We calculate the volume per atom, band gap and density of 12 crystals that contain zinc with r2SCAN+D3(BJ) in the unnamed plane-wave code, and the following table reports the results. Unlike the other columns, the mean atomic mass requires no calculation, since the formula determines it.

\begin{tabular}{lrrrrr}
\hline
crystal & structure & volume per atom (Å³) & band gap (eV) & density (g/cm³) & mean atomic mass (u) \\
\hline
ZnS & wurtzite & 19.3 & 2.85 & 4.19 & 48.72 \\
ZnS & P6\_3mc & 19.3 & 2.81 & 4.20 & 48.72 \\
Zn6SeS5 & P31m & 19.8 & 2.67 & 4.42 & 52.63 \\
Zn2SeS & Cm & 20.8 & 2.37 & 4.83 & 60.45 \\
ZnBeTeSe & I-4m2 & 22.3 & 2.12 & 5.24 & 70.24 \\
Zn6Se5S & P31m & 21.8 & 2.09 & 5.19 & 68.27 \\
ZnBeTeSe & P222\_1 & 22.2 & 2.03 & 5.25 & 70.24 \\
ZnBeTeSe & Ima2 & 22.3 & 2.03 & 5.24 & 70.24 \\
ZnSe & wurtzite & 22.4 & 1.99 & 5.35 & 72.18 \\
ZnBeTeSe & Pmm2 & 22.2 & 1.94 & 5.24 & 70.24 \\
InGaZnO4 & R3m & 11.6 & 1.80 & 6.45 & 44.85 \\
MgZn2O3 & P3m1 & 11.7 & 1.72 & 4.81 & 33.84 \\
\hline
\end{tabular}

Among these crystals, ZnS (wurtzite) has the largest band gap, 2.85 eV, and MgZn2O3 the smallest, 1.72 eV. A higher density tends to go with a smaller band gap in this table. One exception concerns ZnBeTeSe (P222_1) and MgZn2O3: ZnBeTeSe (P222_1) has the higher density, 5.25 g/cm³ compared with 4.81 g/cm³, but its band gap, 2.03 eV, is larger than the 1.72 eV of MgZn2O3.